**Volume per atom, maximum zone-centre phonon frequency without LO shift, density and minimum optical phonon frequency computed for crystals of space group C2**

Here are 7 crystals of space group C2. For each I give the volume per atom, maximum zone-centre phonon frequency without LO shift, density and minimum optical phonon frequency as I calculated them at the MACE-MPA-0 level with MACE 0.3.16.

```
crystal     volume per atom (Å³)  max. phonon at Γ, no LO shift (cm⁻¹)  density (g/cm³)  min. optical phonon at Γ (cm⁻¹)
Al2Au2SeS3                  22.3                                388.79              5.8                            −38.0
TaNbAg2O6                   16.8                                687.86              5.8                            −34.6
MgZn5O6                     12.4                                518.34              5.0                            110.6
Al8Cu3Rh                    15.1                                335.18              4.7                             91.9
Al2Ag2SeS3                  22.7                                406.48              4.1                             33.2
Al2Cu2SeS3                  19.6                                405.61              3.8                             70.0
Na3LiAl4O8                  12.6                                848.22              2.6                             72.3
```

Where the minimum optical phonon frequency is higher, the volume per atom is mostly smaller. An exception I noticed is Al8Cu3Rh: its minimum optical phonon frequency of 91.9 cm⁻¹ is above the 72.3 cm⁻¹ of Na3LiAl4O8, but its volume per atom, 15.1 Å³, is larger than the 12.6 Å³ I get for Na3LiAl4O8.

If you see a negative frequency in the table, please read it as an imaginary one. I take that as a sign that the structure is not stable in this form.